Crystals of space group Cm compared by formation energy, mean nearest-neighbour distance and density

Calculations with PET-OMat-S, run in UPET 0.3.1, provide the formation energy, mean nearest-neighbour distance and density of the 19 crystals of space group Cm in the table below. We take the mean atomic mass from the chemical formula. No calculation is needed for it.

| crystal | formation energy (eV/atom) | mean nearest-neighbour distance (Å) | mean atomic mass (u) | density (g/cm³) |
|---|---|---|---|---|
| TiMoSnTe6 | -0.307 | 2.77 | 114 | 6.7 |
| ZrTaNbGa9 | -0.302 | 2.71 | 83 | 8.3 |
| W3Si5Ge | -0.249 | 2.62 | 85 | 10.1 |
| Cd3HgSe2S2 | -0.514 | 2.61 | 95 | 5.6 |
| MgMnS2 | -0.865 | 2.60 | 36 | 3.3 |
| NiCu2Pt | -0.061 | 2.57 | 95 | 12.5 |
| Ta4AsP3 | -0.819 | 2.54 | 111 | 11.3 |
| Ni3RhRu | 0.052 | 2.53 | 76 | 10.5 |
| Si5GePb2 | 0.295 | 2.48 | 78 | 5.1 |
| Si4Ge7Sn3 | 0.064 | 2.47 | 70 | 4.6 |
| TaSi4Ge5 | 0.292 | 2.43 | 66 | 4.8 |
| Ga3As2P | -0.355 | 2.43 | 65 | 4.7 |
| Zn5Se2S3 | -0.769 | 2.38 | 58 | 4.5 |
| NiPt3Si4 | -0.616 | 2.38 | 95 | 10.8 |
| In2PN | -0.006 | 2.29 | 69 | 5.5 |
| YSc3GaN5 | -1.481 | 2.20 | 36 | 5.0 |
| SiSnC | 0.524 | 2.09 | 53 | 5.2 |
| Sc3Al5N8 | -1.483 | 1.94 | 24 | 3.3 |
| Sc4InB2N7 | -1.010 | 1.87 | 30 | 4.2 |

The mean nearest-neighbour distance and the mean atomic mass tend to rise together: a larger mean nearest-neighbour distance usually comes with a higher mean atomic mass. The tendency does not hold for MgMnS2 and NiPt3Si4. Although MgMnS2 has a larger mean nearest-neighbour distance (2.60 Å against 2.38 Å), its mean atomic mass is lower than that of NiPt3Si4 (36 u against 95 u). The comparison of ZrTaNbGa9 with Ta4AsP3 shows the same kind of departure. With 2.71 Å against 2.54 Å, ZrTaNbGa9 has the larger mean nearest-neighbour distance, but its mean atomic mass of 83 u is lower than that of Ta4AsP3, which is 111 u.